## Table of minimum direct gap, volume per atom and density for crystals that contain tin

Below are the minimum direct gap, volume per atom and density of 12 crystals that contain tin. The calculations used LDA as implemented in GPAW. Measured volumes are usually slightly larger than those from LDA, so the calculated densities are slightly high.

\begin{tabular}{lrrrr}
\hline
crystal & structure & minimum direct gap (eV) & volume per atom (Å³) & density (g/cm³) \\
\hline
HfSnSe2S2 & P3m1 & 1.223 & 22.9 & 6.3 \\
ZrSnPb2O6 & P4/mmm & 2.370 & 13.4 & 8.9 \\
Si7Sn & P-4m2 & 0.244 & 21.2 & 3.1 \\
Ba4HfSnO8 & C2/m & 3.596 & 15.9 & 7.3 \\
HfPdSn & half-Heusler & 1.280 & 20.1 & 11.1 \\
ZrHfSn2S8 & P3m1 & 1.435 & 21.5 & 4.9 \\
NaLaSn2O6 & Fm-3m & 2.082 & 12.6 & 6.5 \\
TiSnO4 & Cmmm & 1.784 & 10.9 & 5.8 \\
HfSnS4 & P-3m1 & 1.443 & 21.2 & 5.6 \\
SnSeS & P-3m1 & 1.048 & 23.0 & 5.5 \\
TiSnO3 & Amm2 & 1.779 & 12.0 & 5.9 \\
SiGeSn2O8 & C2/m & 1.653 & 10.1 & 6.4 \\
\hline
\end{tabular}

Crystals with a larger minimum direct gap mostly have a smaller volume per atom. Ba4HfSnO8 and SiGeSn2O8 go against this tendency. Ba4HfSnO8 has the larger minimum direct gap (3.596 eV against 1.653 eV), yet its volume per atom is larger: 15.9 Å³ against 10.1 Å³. The mean volume per atom is 12.5 Å³ among the 6 crystals that contain oxygen and 21.6 Å³ among the rest. Of all entries, SnSeS has the largest volume per atom (23.0 Å³) and SiGeSn2O8 the smallest volume per atom (10.1 Å³).